**Computed formation energy and mean nearest-neighbour distance of crystals that contain platinum**

Listed here are 7 crystals that contain platinum with their formation energy and mean nearest-neighbour distance. These are calculated values, obtained with PET-OMat-S in UPET, not measurements. The mean atomic mass is given from the formula of each crystal. No calculation of the structure enters it.

| crystal | structure | formation energy (eV/atom) | mean atomic mass (u) | mean nearest-neighbour distance (Å) |
|---|---|---|---|---|
| Mn3Ni8Pt | P4/mmm | -0.162 | 69.1 | 2.52 |
| MnFe6PdPt2 | P4mm | -0.061 | 88.7 | 2.56 |
| Zr4Pd3PtSi4 | Pm | -1.047 | 82.6 | 2.59 |
| Zr2NiPtGe2 | P-4m2 | -0.875 | 96.9 | 2.59 |
| GaCu6Pt | P4/mmm | -0.116 | 80.8 | 2.60 |
| FePt | CsCl type | -0.061 | 125.5 | 2.64 |
| Au4Pt | R-3m | 0.000 | 196.6 | 2.88 |

Broadly, the mean nearest-neighbour distance follows the mean atomic mass: a higher mean atomic mass mostly goes with a larger mean nearest-neighbour distance. Compare MnFe6PdPt2 with GaCu6Pt: the mean atomic mass of MnFe6PdPt2 is higher (88.7 u against 80.8 u), while its mean nearest-neighbour distance is smaller (2.56 Å against 2.60 Å). This runs against the tendency.